### Crystals that contain scandium: band gaps

This brief covers 9 crystals that contain scandium. The band gaps in the table come from my r2SCAN+rVV10 calculations in the unnamed plane-wave code. The crystal structures were relaxed beforehand with PBEsol. Unlike the other columns, the mean atomic mass follows from the formula alone. These calculations do not show whether every one of these crystals can be made, and some exist only on paper.

| crystal | band gap (eV) | mean atomic mass (u) |
|---|---|---|
| Sc2AlGaO6 (R3) | 5.474 | 28.3 |
| Sc7AlN8 (C2/m) | 0.446 | 28.4 |
| Sc4Al2GaInN8 (P2/m) | 1.264 | 33.1 |
| Sc3Ga2InN6 (Cm) | 1.796 | 39.4 |
| La2ScAlO6 (P4/mmm) | 3.395 | 44.6 |
| KLaScTaO6 (P4mm) | 2.438 | 50.0 |
| BaSc2HfO6 (P4/mmm) | 1.952 | 50.2 |
| La2ScInO6 (P2_1/c) | 4.842 | 53.4 |
| ScFeBi2O6 (R3) | 1.948 | 61.5 |

Sc2AlGaO6 has the largest band gap here (5.474 eV), while Sc7AlN8 has the smallest (0.446 eV). In this table, the band gap and the mean atomic mass show no clear relation. Mean band gap: 3.341 eV for the 6 crystals that contain oxygen, 1.169 eV for all others.